**Table of density of states near the Fermi level and mean nearest-neighbour distance: films that contain copper**

The table lists density of states near the Fermi level and mean nearest-neighbour distance for 9 films that contain copper, calculated with LDA in CP2K.

| crystal | crystal structure | film | DOS within 0.2 eV of the Fermi level (states/eV per atom) | mean nearest-neighbour distance (Å) |
|---|---|---|---|---|
| Cu2GeSe3(010) | Imm2 | 17.5 Å | 0.13 | 2.334 |
| CuAg2Sn(100) | Pmn2_1 | 9.2 Å | 0.26 | 2.745 |
| Al5Cu2(110) | – | 10 Å, Cu at the surface | 0.32 | 2.462 |
| Al3CoCu(11-20) | P3m1 | 8.1 Å | 0.46 | 2.371 |
| Cu3SeO2(101) | – | 8 Å, Se at the surface | 0.54 | 1.958 |
| TiAl2Cu(100) | Pmn2_1 | 6.2 Å | 0.64 | 2.527 |
| CuO(101) | – | 8 Å, O at the surface | 0.66 | 1.852 |
| Ni3CuSn2(001) | – | 13 Å, Sn at the surface | 0.70 | 2.460 |
| NiCu(11-20) | R-3m | 7.4 Å | 1.16 | 2.372 |

Density of states near the Fermi level and mean nearest-neighbour distance are not clearly related in these data.